Calculated values of density of states near the Fermi level and work function for films with (110) faces

The table below lists 10 films with (110) faces together with their density of states near the Fermi level and work function, all of which were calculated with optB88-vdW in CP2K. The structures used here were not relaxed with the same method but had been relaxed beforehand with PBE.

| crystal | crystal structure | film | DOS within 0.2 eV of the Fermi level (states/eV per atom) | work function (eV) |
|---|---|---|---|---|
| TiTaC2(110) | P4/mmm | 8.8 Å | 0.257 | 4.174 |
| Ti2CN(110) | P4/mmm | 12.9 Å | 0.325 | 3.888 |
| LiGa2Ru(110) | Heusler | 10.7 Å | 0.466 | 4.415 |
| ZrN(110) | rock salt | 6.5 Å | 0.500 | 3.290 |
| ZrTiSi4(110) | F222 | 8.6 Å | 0.641 | 4.159 |
| MoSiGe(110) | I4mm | 7.0 Å | 0.712 | 4.380 |
| W4Mo(110) | C2/m | 12.7 Å | 0.725 | 4.641 |
| Hf2CuPt(110) | P4/mmm | 9.4 Å | 0.938 | 4.301 |
| Ti3Mo4(110) | C2/m | 8.5 Å | 1.270 | 4.532 |
| Pt3Ir(110) | P4/mmm | 7.9 Å | 1.603 | 5.889 |

Pt3Ir(110) stands out with a work function of 5.889 eV, the largest in the table, while the work function of ZrN(110), at 3.290 eV, is the smallest. On the whole, the density of states near the Fermi level and the work function rise together: where the density of states near the Fermi level is higher, the work function is mostly larger too, with some exceptions. ZrN(110) and TiTaC2(110) run against this tendency. ZrN(110) has the higher density of states near the Fermi level (0.500 states/eV per atom against 0.257 states/eV per atom), while its work function of 3.290 eV is smaller than the 4.174 eV of TiTaC2(110).